**Point defects in crystals that contain tin: density of states near the Fermi level, change in volume per atom and distance to the site's neighbours**

For 10 point defects in crystals that contain tin, the density of states near the Fermi level, change in volume per atom and distance to the site's neighbours were calculated with PBE+D3(BJ), using the unnamed plane-wave code. The results are given in the following table.

```
crystal,crystal structure,defect,DOS within 0.4 eV of the Fermi level (states/eV per atom),change in volume (%),mean distance to neighbours (Å)
Sn2PbO3,P2_1/m,"Au-doped, cell of 24 atoms",0.11,-1.104,2.580
SnO,P4/nmm,"12.5% H, −0.75% biaxial strain in the (001) plane",0.17,-1.259,2.278
TiSnS4,P2/m,"Ga-doped, cell of 24 atoms",0.24,-2.552,2.475
HfNbSnS6,P3m1,"Se-doped, cell of 36 atoms",0.24,0.562,2.641
ZrSnSe2S2,P2/m,"Bi-doped, cell of 24 atoms",0.25,1.407,3.033
PtSnSe3S,P3m1,"As-doped, cell of 24 atoms",0.25,-1.817,2.508
Sn4Te3Se2S3,Pm,"Cl-doped, cell of 24 atoms",0.28,0.760,2.837
TaSnSe4,P-3m1,25% As,0.29,-2.300,2.603
NbSn2Se2S4,P3m1,"Sb-doped, cell of 36 atoms",0.33,0.432,2.927
WMo2SnTe8,Pm,"P-doped, cell of 24 atoms",0.47,-1.539,2.455
```

Among these crystals the change in volume per atom is largest for Bi-doped ZrSnSe2S2 (1.407 %) and smallest for Ga-doped TiSnS4 (−2.552 %). A larger change in volume per atom mostly goes together with a larger distance to the site's neighbours in this table. One departure from this concerns SnO with 12.5% H and TaSnSe4 with 25% As. Although the change in volume per atom of SnO with 12.5% H is larger, at −1.259 % against −2.300 %, its distance to the site's neighbours is smaller, at 2.278 Å against 2.603 Å. A mean change in volume per atom of −0.201 % is found for the 6 crystals that contain sulfur, and one of −1.550 % for the others.